Data set on point defects in crystals that contain zirconium, with distance to the site's neighbours and density of states near the Fermi level

The table lists distance to the site's neighbours and density of states near the Fermi level for 9 point defects in crystals that contain zirconium, all calculated with r2SCAN+rVV10 in the unnamed code.

\begin{tabular}{lrrrr}
\hline
crystal & crystal structure & defect & mean distance to neighbours (Å) & DOS within 0.4 eV of the Fermi level (states/eV per atom) \\
\hline
ZrHf2Ta3N6 & P3m1 & S-doped, cell of 48 atoms & 2.38 & 0.285 \\
ZrMoSe4 & P-6m2 & Sb-doped, cell of 24 atoms & 3.03 & 0.288 \\
Zr2NbMoN4 & Pmm2 & Pb-doped, cell of 32 atoms & 2.48 & 0.333 \\
Zr2Ti3N5 & R-3m & 6.67\% O & 2.26 & 0.380 \\
ZrRu & CsCl type & W-doped, cell of 32 atoms & 2.75 & 0.391 \\
Zr3TiTe7Se & P3m1 & Bi-doped, cell of 36 atoms & 2.99 & 0.412 \\
ZrTiSi2 & P2\_1/m & 25\% Al & 2.70 & 0.431 \\
ZrAg5 & P4/mmm & Cu-doped, cell of 24 atoms & 2.90 & 0.473 \\
Zr3C2 & R-3c & 6.25\% N & 2.31 & 0.570 \\
\hline
\end{tabular}

Across these crystals, the distance to the site's neighbours showed no clear dependence on the density of states near the Fermi level.